The following table holds calculated Debye temperature and formation energy for 12 crystals of space group P4/mmm. We run all calculations with MACE-MPA-0 in MACE.

| crystal | elastic Debye temperature (K) | formation energy (eV/atom) |
|---|---|---|
| Sr2CaPbO | 276.77 | -1.54 |
| AlInAu6 | 84.64 | -0.15 |
| SrHf2PbO6 | 440.08 | -3.12 |
| Sc2CoSn | 313.69 | -0.47 |
| TiNb2Ru3 | 350.28 | -0.39 |
| Ti2NbRu3 | 381.57 | -0.58 |
| NaLaHf2O6 | 454.64 | -3.42 |
| CoWSi2Ge2 | 439.28 | -0.02 |
| Ba2GePbO6 | 414.57 | -2.01 |
| BaSr2Ge3O9 | 609.68 | -2.30 |
| Na2TaNbO6 | 608.19 | -2.68 |
| LaAl2SbO6 | 618.84 | -2.72 |

The table shows a tendency for formation energy to fall where Debye temperature rises. Compare CoWSi2Ge2 with Sr2CaPbO: CoWSi2Ge2 has the higher Debye temperature, 439.28 K against 276.77 K, while its formation energy of -0.02 eV/atom is higher than the -1.54 eV/atom of Sr2CaPbO. A mean Debye temperature of 488.97 K holds for the 7 crystals that contain oxygen, against 313.89 K for the remaining ones. The table places LaAl2SbO6 at one end of the Debye temperature range, with 618.84 K, and AlInAu6 at the other, with 84.64 K. With 440.08 K and 439.28 K, SrHf2PbO6 and CoWSi2Ge2 hardly differ in Debye temperature. Their formation energies, -3.12 eV/atom and -0.02 eV/atom, differ clearly.